### Nitrogen-doped crystals that contain oxygen: change in volume per atom, gap between filled and empty levels and distance to the site's neighbours

This section reports calculated change in volume per atom, gap between filled and empty levels and distance to the site's neighbours for 12 nitrogen-doped crystals that contain oxygen. All values come from r2SCAN calculations carried out in VASP.

| crystal | crystal structure | defect | change in volume (%) | gap between filled and empty levels (eV) | mean distance to neighbours (Å) |
|---|---|---|---|---|---|
| ZnCdO2 | P3m1 | N-doped, cell of 32 atoms | −0.09 | 0.00 | 1.9849 |
| Zn2Sn3O8 | P6_3mc | N-doped, cell of 26 atoms | 0.33 | 1.13 | 2.0912 |
| Ba2TiPbO6 | Fm-3m | N-doped, cell of 30 atoms | 0.73 | 0.00 | 2.1125 |
| NaLaZr2O6 | Imm2 | N-doped, cell of 30 atoms | 0.76 | 1.40 | 2.1556 |
| YClO | P4/nmm | N-doped, cell of 24 atoms | 0.76 | 1.12 | 2.2920 |
| CsO | Immm | N-doped, cell of 32 atoms | 0.77 | 1.06 | 1.3738 |
| GeO2 | Pbcn | N-doped, cell of 24 atoms | 0.92 | 2.24 | 1.9189 |
| SiGe3O8 | Cmmm | N-doped, cell of 24 atoms | 0.98 | 1.80 | 1.8843 |
| Na2MoO4 | spinel | N-doped, cell of 28 atoms | 0.98 | 0.87 | 1.8438 |
| LaP3O9 | C222_1 | N-doped, cell of 26 atoms | 1.34 | 1.61 | 1.6034 |
| LiBO2 | P2_1/c | N-doped, cell of 32 atoms | 1.79 | 2.34 | 1.3868 |
| SiO2 | C2/c | N-doped, cell of 24 atoms | 1.91 | 1.44 | 1.6832 |

As a rule, though not without exceptions, the crystals with a larger change in volume per atom are those with a smaller distance to the site's neighbours. N-doped YClO and N-doped ZnCdO2 illustrate an exception: the change in volume per atom of N-doped YClO (0.76 %) is larger than that of N-doped ZnCdO2 (−0.09 %), but the distance to the site's neighbours of N-doped YClO (2.2920 Å) is larger than that of N-doped ZnCdO2 (1.9849 Å). Of the crystals listed, N-doped YClO has the largest distance to the site's neighbours, at 2.2920 Å, and N-doped CsO the smallest distance to the site's neighbours, at 1.3738 Å.